This page collects mean nearest-neighbour distance and minimum direct gap for 8 sheets that contain tellurium. All values come from rev-vdW-DF2 calculations in Quantum ESPRESSO 7.5.

```
crystal                               form  mean nearest-neighbour distance (Å)  minimum direct gap (eV)
Ge2Sb4Te7Se                   single layer                                2.935                      0.7
WMoTeS3                       single layer                                2.463                      1.4
MoTe2        turned 180°, Te over a hollow                                2.732                      1.1
AlTe                          single layer                                2.615                      1.9
PtTeSe                        single layer                                2.620                      1.3
ScGeBiTe4                     single layer                                2.957                      0.9
ScGeSbTe4                     single layer                                2.929                      0.5
Mo2Te3Se                      single layer                                2.638                      1.1
```

ScGeBiTe4 shows the largest mean nearest-neighbour distance in the table, at 2.957 Å, while WMoTeS3 has the smallest, at 2.463 Å. As a rule, where the mean nearest-neighbour distance is larger, the minimum direct gap is smaller. The tendency does not hold for ScGeBiTe4 and ScGeSbTe4. With 2.957 Å against 2.929 Å, ScGeBiTe4 has the larger mean nearest-neighbour distance, yet its minimum direct gap (0.9 eV) is larger than that of ScGeSbTe4 (0.5 eV). With 2.615 Å and 2.620 Å, AlTe and PtTeSe hardly differ in mean nearest-neighbour distance. Their minimum direct gaps, 1.9 eV and 1.3 eV, differ clearly.